Below are 16 crystals that contain magnesium with their Debye temperature and mean nearest-neighbour distance, as calculated in SevenNet with SevenNet-0. Unlike the other columns, the mean atomic mass needs no calculation beyond the formula.

| crystal | elastic Debye temperature (K) | mean atomic mass (u) | mean nearest-neighbour distance (Å) |
|---|---|---|---|
| Ca3MgSe4 (Pm-3m) | 298 | 58 | 2.929 |
| CaMg3Se4 (Pm-3m) | 324 | 54 | 2.822 |
| MgAuPt4 (P-6) | 188 | 167 | 2.818 |
| MgSe (rock salt) | 339 | 52 | 2.756 |
| MgCdSe2 (P-4m2) | 210 | 74 | 2.624 |
| MgZnSn2As4 (Aem2) | 201 | 78 | 2.542 |
| Mg2Ge2AsP3 (C2) | 286 | 45 | 2.422 |
| Mg3CdN (Pm-3m) | 309 | 40 | 2.389 |
| MgZn3Cd2O6 (Cm) | 338 | 45 | 2.035 |
| MgZrCdGeO6 (R3) | 534 | 40 | 1.992 |
| MgCu3O4 (Cm) | 276 | 35 | 1.962 |
| Mg2In2CdSiO8 (Cm) | 412 | 39 | 1.950 |
| MgGeN2 (P2_1/c) | 550 | 31 | 1.921 |
| Mg2SiGeN4 (Pc) | 695 | 26 | 1.870 |
| MgGeO3 (Cm) | 482 | 29 | 1.847 |
| MgZnSi2O6 (I222) | 466 | 24 | 1.700 |

On the whole, the Debye temperature and the mean atomic mass move in opposite directions: a higher Debye temperature tends to come with a lower mean atomic mass. MgSe and MgCu3O4 go the other way. Although the Debye temperature of MgSe (339 K) is higher than that of MgCu3O4 (276 K), the mean atomic mass of MgSe (52 u) is higher than that of MgCu3O4 (35 u). The Debye temperature ranges from 188 K for MgAuPt4 up to 695 K for Mg2SiGeN4.